### Films with (110) faces: surface energy, minimum direct gap and mean nearest-neighbour distance

The table lists surface energy, minimum direct gap and mean nearest-neighbour distance for 14 films with (110) faces, all calculated with LDA in VASP.

| crystal | crystal structure | film | surface energy (J/m²) | minimum direct gap (eV) | mean nearest-neighbour distance (Å) |
|---|---|---|---|---|---|
| SiO2(110) | C222_1 | 4.3 Å | 0.685 | 5.514 | 1.62 |
| SrO(110) | rock salt | 9.0 Å | 1.433 | 1.682 | 2.43 |
| ZnSe(110) | zinc blende | 5.9 Å | 0.554 | 1.903 | 2.37 |
| RbBr(110) | CsCl type | 11.2 Å | 0.235 | 3.689 | 3.41 |
| AlP(110) | zinc blende | 5.8 Å | 1.144 | 0.504 | 2.33 |
| CdO(110) | zinc blende | 10.6 Å | 0.979 | 0.381 | 2.13 |
| GaN(110) | zinc blende | 9.5 Å | 2.177 | 1.718 | 1.89 |
| HfSiO4(110) | I4_1/amd | 9.2 Å | 1.638 | 4.472 | 1.71 |
| BeSe(110) | zinc blende | 3.6 Å | 0.594 | 3.892 | 2.11 |
| CdTe(110) | zinc blende | 9.1 Å | 0.347 | 1.392 | 2.74 |
| BP(110) | zinc blende | 7.9 Å | 2.376 | 1.013 | 1.91 |
| BN(110) | zinc blende | 12.8 Å | 3.482 | 2.902 | 1.52 |
| CaTe(110) | rock salt | 4.5 Å | 0.653 | 2.228 | 2.96 |
| ScInN2(110) | P4/mmm | 11.3 Å | 1.167 | 0.693 | 2.21 |

As a rule, a larger mean nearest-neighbour distance goes with a lower surface energy in this table. Compare SrO(110) with BeSe(110): SrO(110) has the larger mean nearest-neighbour distance, 2.43 Å against 2.11 Å, and still its surface energy (1.433 J/m²) is higher than that of BeSe(110) (0.594 J/m²).

Comparing BP(110) with SiO2(110) gives a further exception: the mean nearest-neighbour distance is larger for BP(110) (1.91 Å) than for SiO2(110) (1.62 Å), but the surface energy is higher for BP(110) (2.376 J/m²) than for SiO2(110) (0.685 J/m²). At the top of the range, RbBr(110) reaches a mean nearest-neighbour distance of 3.41 Å. At the bottom stands BN(110) with 1.52 Å.